Table of calculated change in volume per atom and distance to the site's neighbours for point defects in crystals that contain nitrogen

Calculations with r2SCAN in GPAW 26.7.0 were carried out for 8 point defects in crystals that contain nitrogen. The table gives the resulting change in volume per atom and distance to the site's neighbours.

```
crystal  crystal structure                      defect  change in volume (%)  mean distance to neighbours (Å)
Ti4AlN3           P6_3/mmc                     16.7% S                   6.2                             2.46
Si3N4               P6_3/m  In-doped, cell of 28 atoms                   4.9                             2.02
In4PN3               P-43m  Te-doped, cell of 32 atoms                   2.4                             2.69
YSc2N3                C2/c                     16.7% C                   2.0                             2.36
InAlN2              Pna2_1                     12.5% O                   1.5                             1.86
In3AsPN               P3m1                    5.56% Sn                   0.7                             2.53
ZrN              NiAs type                      25% Hf                  −0.8                             2.27
Zr4Ru2N              Fd-3m   W-doped, cell of 28 atoms                  −0.9                             2.61
```

Of the crystals in the table, Te-doped In4PN3 has the largest distance to the site's neighbours at 2.69 Å, and InAlN2 with 12.5% O the smallest at 1.86 Å. For the crystals listed, the distance to the site's neighbours gives no reliable indication of the change in volume per atom.